**Crystals of space group Amm2 that contain platinum: volume per atom and density**

For 7 crystals of space group Amm2 that contain platinum, the table gives the volume per atom and density as calculated with r2SCAN in the unnamed code. Only the mean atomic mass derives from the formula itself, not from the calculations.

```
crystal      volume per atom (Å³)  mean atomic mass (u)  density (g/cm³)
Al3NiCuPt                    13.3                  66.4              8.3
Al4CoNiPt2                   13.1                  77.0              9.8
Al4NiCuPt2                   13.4                  77.5              9.6
Ni2Pd3PtSi3                  13.2                  79.6             10.0
Al4NiAgPt2                   14.1                  83.1              9.8
Pd5PtSi3                     14.2                  90.2             10.5
NiPt5SiGe3                   15.4                 128.0             13.8
```

The volume per atom mostly increases along with the mean atomic mass: a higher mean atomic mass usually comes with a larger volume per atom. Compared with Al3NiCuPt, Al4CoNiPt2 has a higher mean atomic mass (77.0 u against 66.4 u) but a smaller volume per atom (13.1 Å³ against 13.3 Å³), contrary to the trend.